**Results for point defects in crystals that contain carbon: maximum gap near the Fermi level and maximum shift of a host atom**

Listed below are 9 point defects in crystals that contain carbon together with their maximum gap near the Fermi level and maximum shift of a host atom, as obtained from calculations with PBEsol in GPAW.

```
crystal  crystal structure                                                                                defect  max. gap near the Fermi level (eV)  max. shift of a host atom (Å)
SiC                 P6_3mc                                                     Li interstitial, cell of 49 atoms                                 1.7                          0.093
ScAlTeC                R3m                                                      H interstitial, cell of 29 atoms                                 0.5                          0.171
Si4SnC5                R3m                                     Sn-on-Si antisite (site 4 of 4), cell of 40 atoms                                 1.1                          0.204
TiSiC2                 R3m                                                          Ti vacancy, cell of 27 atoms                                 0.3                          0.205
HfSiC2                 R3m                                                     Si interstitial, cell of 29 atoms                                 1.0                          0.230
C                     C2/m                                             C vacancy (site 4 of 4), cell of 31 atoms                                 1.4                          0.277
Al4C3                 R-3m                                            Al vacancy (site 2 of 2), cell of 27 atoms                                 1.6                          0.303
SiC3                   R3m  C vacancy (next to 4 C), −0.75% biaxial strain in the (0001) plane, cell of 27 atoms                                 0.6                          0.347
Ga2CS                   Cm          S-on-C antisite, +3.6% biaxial strain in the (10-10) plane, cell of 32 atoms                                 0.9                          0.419
```

Of all crystals listed, the Li interstitial in SiC shows the largest maximum gap near the Fermi level (1.7 eV). At the other end of the range stands the Ti vacancy in TiSiC2, with 0.3 eV. The maximum shift of a host atom and the maximum gap near the Fermi level do not appear to be related in any systematic way for these crystals. The crystals the Sn-on-Si antisite in Si4SnC5 and the Ti vacancy in TiSiC2 have nearly the same maximum shift of a host atom (0.204 Å and 0.205 Å) but clearly different values of maximum gap near the Fermi level (1.1 eV and 0.3 eV).